**Point defects in crystals that contain aluminium: calculated outward shift of the neighbours, maximum shift of a host atom, defect formation energy and maximum gap near the Fermi level**

Calculated values of the outward shift of the neighbours, maximum shift of a host atom, defect formation energy and maximum gap near the Fermi level are reported here for 8 point defects in crystals that contain aluminium. All calculations were carried out in VASP at the PBEsol level.

| crystal | crystal structure | defect | mean outward shift of neighbours (Å) | max. shift of a host atom (Å) | defect formation energy (eV) | max. gap near the Fermi level (eV) |
|---|---|---|---|---|---|---|
| Al2GaInP4 | P3m1 | P-on-In antisite, cell of 32 atoms | -0.1 | 0.14 | 1.7 | 0.35 |
| Al5In3N8 | P3m1 | N vacancy (site 2 of 8), cell of 47 atoms | -0.1 | 0.17 | 0.9 | 0.71 |
| Al2AsP | P-4m2 | As vacancy, cell of 31 atoms | -0.3 | 0.39 | 3.7 | 0.29 |
| AlN | zinc blende | N vacancy, cell of 31 atoms | 0.0 | 0.02 | 5.9 | 2.65 |
| ScAl2InN4 | P2/m | Sc-on-Al antisite (site 1 of 2), cell of 32 atoms | 0.1 | 0.09 | -1.2 | 1.65 |
| AlGaIn2P4 | I-4 | Al vacancy, cell of 31 atoms | -0.2 | 0.23 | 4.7 | 1.14 |
| GaAlN2 | C222 | Ga-on-Al antisite, −1.5% biaxial strain in the (110) plane, cell of 32 atoms | 0.0 | 0.05 | 1.8 | 2.75 |
| Al2Ga9InN12 | Cm | N vacancy (site 1 of 8), cell of 23 atoms | -0.1 | 0.32 | 3.7 | 2.30 |

The largest maximum shift of a host atom in the table is found for the As vacancy in Al2AsP (0.39 Å), the smallest for the N vacancy in AlN (0.02 Å). Where the maximum shift of a host atom is larger, the outward shift of the neighbours is mostly smaller. One exception is given by the Sc-on-Al antisite in ScAl2InN4, whose maximum shift of a host atom (0.09 Å) is larger than that of the N vacancy in AlN (0.02 Å) while its outward shift of the neighbours (0.1 Å) is larger than that of the N vacancy in AlN (0.0 Å). The defect energies are calculated for neutral defects, with atoms exchanged with the pure elements.